# Calculated mean nearest-neighbour distance and formation energy for crystals of space group P-3m1 that contain silver

In this exercise we look at 12 crystals of space group P-3m1 that contain silver. For each one, the mean nearest-neighbour distance and formation energy were calculated with PBE+D3(BJ), using VASP.

```
crystal,mean nearest-neighbour distance (Å),formation energy (eV/atom)
Li2Ag4O3,2.172,-0.509
VAg2F6,1.946,-1.872
InAgI4,3.013,-0.545
MnAg2SiO4,2.049,-1.425
ZnAg2SiSe4,2.480,-0.075
AgAu3,2.874,-0.027
In3Ag,3.050,0.043
ZnAg2SiO4,1.978,-1.001
Li2Ag4S3,2.536,-0.328
Ti3AgSe6,2.575,-0.960
CoAg2GeO4,2.013,-0.841
ZnAg2SiS4,2.345,-0.261
```

There is a clear tendency here: where the formation energy is higher, the mean nearest-neighbour distance is usually larger too. Compare ZnAg2SiSe4 and InAgI4. ZnAg2SiSe4 has the higher formation energy, -0.075 eV/atom against -0.545 eV/atom. But its mean nearest-neighbour distance, 2.480 Å, is smaller than the 3.013 Å of InAgI4.